Density of states near the Fermi level and defect formation energy across point defects in crystals that contain tungsten

Here we give calculated density of states near the Fermi level and defect formation energy for 7 point defects in crystals that contain tungsten. All values come from rVV10 runs in VASP 6.6.1.

| crystal | crystal structure | defect | DOS within 0.4 eV of the Fermi level (states/eV per atom) | defect formation energy (eV) |
|---|---|---|---|---|
| VWTe2Se2 | P-6m2 | Se interstitial, cell of 25 atoms | 0.41 | 1.917 |
| WSnTeSeS2 | P3m1 | Se vacancy, cell of 23 atoms | 0.29 | 0.098 |
| HfWSe2S2 | P3m1 | Se vacancy (next to 3 Hf), cell of 23 atoms | 0.24 | 1.851 |
| NbWSe4 | P-6m2 | Nb vacancy, cell of 23 atoms | 0.29 | 3.607 |
| TiWMo2Te8 | Imm2 | Mo vacancy, cell of 23 atoms | 0.65 | 2.456 |
| WMoTe4 | Pm | W vacancy (site 1 of 2), cell of 23 atoms | 0.50 | 1.329 |
| NbWTeSe3 | P3m1 | Cu interstitial, cell of 25 atoms | 0.39 | 0.743 |

In this set, the density of states near the Fermi level is highest for the Mo vacancy in TiWMo2Te8 (0.65 states/eV per atom) and lowest for the Se vacancy in HfWSe2S2 (0.24 states/eV per atom). For these crystals, knowing the defect formation energy says little about the density of states near the Fermi level.

For the defect energies, atoms are exchanged with the pure elements, and every defect is neutral.